Poisson's ratio, elastic constant C11 and estimated Vickers hardness across crystals of two elements

Let me start with what is in the table: 17 crystals of two elements and their Poisson's ratio, elastic constant C11 and estimated Vickers hardness, each value from a LAMMPS 22 Jul 2025 calculation with Tersoff.

```
crystal	structure	Poisson's ratio	C11 (GPa)	estimated Vickers hardness (GPa)
SiC	P6_3mc	0.180	485.5	27.54
SiC	R3m	0.181	485.2	27.49
SiC	I-4m2	0.222	351.6	20.71
SiGe9	R3m	0.202	160.6	8.73
SiGe9	I-4m2	0.202	160.6	8.72
SiGe	wurtzite	0.230	166.6	8.60
Si5Ge9	R3m	0.222	166.5	8.58
SiGe	P-3m1	0.232	165.4	8.51
SiGe	P3m1	0.234	166.5	8.43
SiGe	P-6m2	0.235	165.4	8.38
Si9Ge5	R3m	0.245	172.0	8.31
Si7Ge3	R3m	0.252	172.6	8.13
Si11Ge3	R3m	0.259	174.1	8.03
Si9Ge	I-4	0.267	154.6	7.96
Si13Ge	R3m	0.269	176.9	7.91
GaAs	wurtzite	0.274	126.8	5.92
GaAs	zinc blende	0.277	123.9	5.83
```

Broadly, crystals with a higher estimated Vickers hardness have a lower Poisson's ratio, though not every pair follows this. Not every pair fits. With 20.71 GPa, SiC (I-4m2) has a higher estimated Vickers hardness than SiGe9 (I-4m2) (8.72 GPa), and still its Poisson's ratio of 0.222 is higher than that of SiGe9 (I-4m2), 0.202. Nothing in the table has a Poisson's ratio above that of GaAs (zinc blende), 0.277, or below that of SiC (P6_3mc), 0.180.